The table collects the calculated lattice parameter a and minimum direct gap of 17 crystals of space group P3m1 that contain nitrogen, obtained with rev-vdW-DF2 as implemented in VASP 6.6.1.

\begin{tabular}{lrr}
\hline
crystal & a (Å) & minimum direct gap (eV) \\
\hline
CuBiNF & 3.398 & 0.775 \\
AuBiNF & 3.422 & 0.821 \\
GaBN2 & 2.876 & 0.856 \\
AlGa4InN6 & 3.240 & 0.863 \\
AlAsPN & 3.247 & 0.880 \\
Ga2InBN4 & 3.099 & 0.940 \\
Al3InB2N6 & 3.014 & 0.977 \\
AlB5P2N4 & 2.872 & 0.993 \\
ScAlB2N4 & 2.841 & 1.366 \\
LiBiNF & 3.383 & 1.647 \\
YGa2BN4 & 3.136 & 1.650 \\
ZnPbNCl & 3.593 & 1.704 \\
ScGa2BN4 & 3.045 & 2.251 \\
AlGa2BN4 & 2.960 & 2.520 \\
ScAl3B2N6 & 2.994 & 2.718 \\
GaH2N & 3.209 & 3.300 \\
AlH2N & 3.150 & 5.091 \\
\hline
\end{tabular}

A clear correlation between minimum direct gap and lattice parameter a is not found in the present data. Values of the lattice parameter a range from 2.841 Å for ScAlB2N4 to 3.593 Å for ZnPbNCl.